Calculated values: band gaps of crystals of space group Cmcm

The table below lists the band gaps of 11 crystals of space group Cmcm, calculated with LDA in Quantum ESPRESSO 7.5. The calculations start from structures previously relaxed with rev-vdW-DF2. As a quantity determined by the formula, the mean atomic mass is not among the calculated results.

<table>
<tr><th>crystal</th><th>band gap (eV)</th><th>mean atomic mass (u)</th></tr>
<tr><td>HgSe</td><td>0.00</td><td>140</td></tr>
<tr><td>PbTe</td><td>0.56</td><td>167</td></tr>
<tr><td>InBr</td><td>1.01</td><td>97</td></tr>
<tr><td>PbSe</td><td>0.64</td><td>143</td></tr>
<tr><td>MoO3</td><td>0.00</td><td>36</td></tr>
<tr><td>SnSe</td><td>0.18</td><td>99</td></tr>
<tr><td>AlB2Sb3</td><td>0.00</td><td>69</td></tr>
<tr><td>Pb3TeO6</td><td>0.93</td><td>85</td></tr>
<tr><td>HgS</td><td>0.00</td><td>116</td></tr>
<tr><td>SnTe</td><td>0.00</td><td>123</td></tr>
<tr><td>PbS</td><td>0.95</td><td>120</td></tr>
</table>

The band gap and the mean atomic mass of these crystals show no evident connection. A mean band gap of 0.77 eV is found for the 4 crystals that contain lead, against 0.17 eV for all others in the table.